Crystals of space group I-4m2: minimum optical phonon frequency, minimum direct gap and mean nearest-neighbour distance

We report the minimum optical phonon frequency, minimum direct gap and mean nearest-neighbour distance of 12 crystals of space group I-4m2, calculated at the r2SCAN level with VASP 6.6.1.

```json
[
  {"crystal": "AlIn4Sb5", "min. optical phonon at Γ (cm⁻¹)": 36, "minimum direct gap (eV)": 0.4, "mean nearest-neighbour distance (Å)": 2.79},
  {"crystal": "AlIn2SbAs2", "min. optical phonon at Γ (cm⁻¹)": 44, "minimum direct gap (eV)": 0.5, "mean nearest-neighbour distance (Å)": 2.60},
  {"crystal": "Ga3Sb2P", "min. optical phonon at Γ (cm⁻¹)": 55, "minimum direct gap (eV)": 0.4, "mean nearest-neighbour distance (Å)": 2.53},
  {"crystal": "Al2BSb3", "min. optical phonon at Γ (cm⁻¹)": 62, "minimum direct gap (eV)": 0.3, "mean nearest-neighbour distance (Å)": 2.52},
  {"crystal": "Ga2InSbP2", "min. optical phonon at Γ (cm⁻¹)": 63, "minimum direct gap (eV)": 0.4, "mean nearest-neighbour distance (Å)": 2.48},
  {"crystal": "GaIn2P3", "min. optical phonon at Γ (cm⁻¹)": 67, "minimum direct gap (eV)": 1.2, "mean nearest-neighbour distance (Å)": 2.47},
  {"crystal": "Si5Sn", "min. optical phonon at Γ (cm⁻¹)": 93, "minimum direct gap (eV)": 0.5, "mean nearest-neighbour distance (Å)": 2.41},
  {"crystal": "Al3As2N", "min. optical phonon at Γ (cm⁻¹)": 93, "minimum direct gap (eV)": 0.7, "mean nearest-neighbour distance (Å)": 2.21},
  {"crystal": "Y2H2C", "min. optical phonon at Γ (cm⁻¹)": 134, "minimum direct gap (eV)": 1.5, "mean nearest-neighbour distance (Å)": 2.21},
  {"crystal": "Lu2H2C", "min. optical phonon at Γ (cm⁻¹)": 96, "minimum direct gap (eV)": 1.6, "mean nearest-neighbour distance (Å)": 2.13},
  {"crystal": "Sc2H2C", "min. optical phonon at Γ (cm⁻¹)": 193, "minimum direct gap (eV)": 1.8, "mean nearest-neighbour distance (Å)": 2.03},
  {"crystal": "NbInO4", "min. optical phonon at Γ (cm⁻¹)": 46, "minimum direct gap (eV)": 2.8, "mean nearest-neighbour distance (Å)": 2.01}
]
```

- In general, mean nearest-neighbour distance falls as minimum direct gap rises in this set.
- An exception is AlIn2SbAs2, whose minimum direct gap of 0.5 eV exceeds that of Ga2InSbP2 (0.4 eV), yet whose mean nearest-neighbour distance (2.60 Å) is larger than that of Ga2InSbP2 (2.48 Å).
- With 2.8 eV, the minimum direct gap of NbInO4 is the largest in the set. At the other end, Al2BSb3 has 0.3 eV.